Computed lattice parameter b and mean nearest-neighbour distance for a set of crystals of space group Pca2_1 that contain sulfur

Here we look at 6 crystals of space group Pca2_1 that contain sulfur. Their lattice parameter b and mean nearest-neighbour distance, as listed below, are results of calculations with PBEsol, performed in GPAW. Only the mean atomic mass is not a calculated quantity here, as it follows from the formula.

| crystal | b (Å) | mean nearest-neighbour distance (Å) | mean atomic mass (u) |
|---|---|---|---|
| CoAsS | 5.51 | 2.263 | 55.3 |
| LiGaS2 | 8.12 | 2.271 | 35.2 |
| MnTeS | 5.85 | 2.382 | 71.5 |
| HfS2 | 5.98 | 2.509 | 80.9 |
| ZrS2 | 6.01 | 2.512 | 51.8 |
| CdHgS2 | 8.28 | 2.526 | 94.3 |

Broadly speaking, the mean nearest-neighbour distance increases with the lattice parameter b in this set, so that a larger lattice parameter b generally means a larger mean nearest-neighbour distance. The trend does not hold for LiGaS2 and HfS2. Although the lattice parameter b of LiGaS2 is larger (8.12 Å compared with 5.98 Å), its mean nearest-neighbour distance of 2.271 Å is smaller than the 2.509 Å of HfS2. Of the crystals in the table, CdHgS2 has the largest lattice parameter b, 8.28 Å, and CoAsS has the smallest, 5.51 Å.